Calculated values of substitution energy and distance to the site's neighbours: gallium-doped crystals that contain sulfur

The following values of substitution energy and distance to the site's neighbours for 8 gallium-doped crystals that contain sulfur are calculated, not measured. The calculations used PET-OMat-S as implemented in UPET 0.3.1.

| crystal | crystal structure | defect | substitution energy (eV) | mean distance to neighbours (Å) |
|---|---|---|---|---|
| Mg2InAgS4 | I-42m | Ga-doped, cell of 40 atoms | 1.849 | 2.341 |
| Zn4CdSe4S | R3m | Ga-doped, cell of 30 atoms | 0.987 | 2.501 |
| CdZnS2 | R3m | Ga-doped, cell of 28 atoms | 0.866 | 2.378 |
| ZnAlPS | R3m | Ga-doped, cell of 64 atoms | 0.725 | 2.366 |
| Zr2Hf2Si4Se3S | I4mm | Ga-doped, cell of 48 atoms | 0.492 | 2.698 |
| Sn2SeS3 | Ima2 | Ga-doped, cell of 24 atoms | 0.432 | 2.568 |
| Cd3HgSe2S2 | Pm | Ga-doped, cell of 32 atoms | -0.692 | 2.394 |
| HgS | wurtzite | Ga-doped, cell of 36 atoms | -1.290 | 2.350 |

Within this set, the substitution energy and the distance to the site's neighbours vary largely independently of each other. Of the crystals listed, Ga-doped Zr2Hf2Si4Se3S has the largest distance to the site's neighbours (2.698 Å) and Ga-doped Mg2InAgS4 the smallest (2.341 Å). Splitting the table, the 4 crystals that contain selenium give a mean distance to the site's neighbours of 2.540 Å, while the others give 2.359 Å. These are neutral defects, with energies calculated for atoms exchanged with the pure elements.